## Crystals of space group I4mm: densities of states near the Fermi level

Calculated values of the densities of states near the Fermi level for 9 crystals of space group I4mm are collected in the table. The calculations used optB88-vdW in CP2K. Structures were not relaxed with the method used here but earlier, with r2SCAN. Unlike the other columns, the mean atomic mass is not calculated but taken from the formula.

| crystal | mean atomic mass (u) | DOS within 0.2 eV of the Fermi level (states/eV per atom) |
|---|---|---|
| LaIrGe3 | 109.80 | 0.28 |
| SrPd2BiP | 108.08 | 0.44 |
| WSiGe | 94.85 | 0.16 |
| W2MoSi3Ge3 | 85.09 | 0.18 |
| Ti3W2MoSi3 | 76.83 | 0.83 |
| SrMg2InSn | 73.95 | 0.24 |
| W2MoSi3C3 | 64.88 | 0.39 |
| SrMg2InGe | 64.74 | 0.26 |
| SrMg2AlIn | 55.61 | 0.53 |

Of all the crystals listed, Ti3W2MoSi3 has the highest density of states near the Fermi level (0.83 states/eV per atom) and WSiGe the lowest (0.16 states/eV per atom). The mean atomic mass and the density of states near the Fermi level show no clear relation in this table. Grouping the crystals helps here: the 4 that contain germanium have a mean density of states near the Fermi level of 0.22 states/eV per atom, the rest a mean of 0.49 states/eV per atom. Keep in mind that some of these crystals exist only on paper. Whether each of them can be made is not something these calculations tell us.